Elastic constant C11, volume per atom and bulk modulus for a set of crystals that contain cobalt

Below, 16 crystals that contain cobalt are compared by their elastic constant C11, volume per atom and bulk modulus. Every entry is a calculated result, obtained with PET-OMat-S in UPET 0.3.1.

\begin{tabular}{lrrrr}
\hline
crystal & structure & C11 (GPa) & volume per atom (Å³) & bulk modulus (GPa) \\
\hline
TaVCo2 & P4/mmm & 264.68 & 13.07 & 190.1 \\
Be3CoO4 & I-42m & 262.61 & 8.15 & 173.4 \\
Fe2CoGe & F-43m & 264.25 & 11.67 & 199.4 \\
FeCo3Pt2 & P3m1 & 346.90 & 12.82 & 198.4 \\
Cd3CoAgAu3 & P4mm & 118.66 & 18.11 & 96.9 \\
MnFe3Co2 & P4/mmm & 264.97 & 11.35 & 192.7 \\
CaCoNiGe2 & I-4m2 & 138.12 & 16.55 & 86.3 \\
CoCu2GeTe4 & I-42m & 51.64 & 26.66 & 37.2 \\
Co4Ni3Cu & P-4m2 & 245.34 & 10.92 & 179.7 \\
CoCu4Ag2Rh & P4/nmm & 185.78 & 13.57 & 134.4 \\
AlCo2Ir & P4/mmm & 312.03 & 12.22 & 191.7 \\
CoNi2Cu2Rh & P3m1 & 319.22 & 11.85 & 181.0 \\
CoCu6Pt & P-6m2 & 227.10 & 12.33 & 152.8 \\
DyFeCo4 & P-6m2 & 201.93 & 13.86 & 132.9 \\
AlCoCu & P3m1 & 209.28 & 12.39 & 132.3 \\
Mn2Fe3Co & P3m1 & 336.11 & 10.32 & 166.8 \\
\hline
\end{tabular}

Crystals with a higher bulk modulus tend to have a higher elastic constant C11 as well. Fe2CoGe and Mn2Fe3Co run against this tendency. Fe2CoGe has the higher bulk modulus (199.4 GPa against 166.8 GPa), yet its elastic constant C11 is lower (264.25 GPa against 336.11 GPa). The mean bulk modulus is 107.6 GPa for the 3 crystals that contain germanium. It is 163.3 GPa for all other crystals in the table.